# Band gaps for crystals that contain palladium

Below you will find 6 crystals that contain palladium. Their band gaps were computed with LDA+SOC in GPAW. Structure relaxation was done beforehand, using PBEsol. Unlike the other columns, the mean atomic mass is taken from the formula and not from the calculations.

| crystal | band gap (eV) | mean atomic mass (u) |
|---|---|---|
| Cs2PdCl6 (Fm-3m) | 1.27 | 65.0 |
| CsRbPdCl6 (F-43m) | 1.19 | 59.7 |
| Rb2PdCl6 (Fm-3m) | 1.08 | 54.5 |
| BaPd2As2 (I4/mmm) | 0.00 | 100.0 |
| PdSi (Pmmn) | 0.00 | 67.3 |
| Zn2PdPt (Pmmm) | 0.00 | 108.1 |

Taking only the 3 crystals that contain chlorine, the mean band gap comes to 1.18 eV. The rest of the table gives 0.00 eV. Crystals with a higher mean atomic mass tend to have a smaller band gap, though not in every case. An example that breaks the pattern: Cs2PdCl6 (mean atomic mass 65.0 u, band gap 1.27 eV) and Rb2PdCl6 (mean atomic mass 54.5 u, band gap 1.08 eV). Although the mean atomic mass of Cs2PdCl6 is higher, its band gap is larger.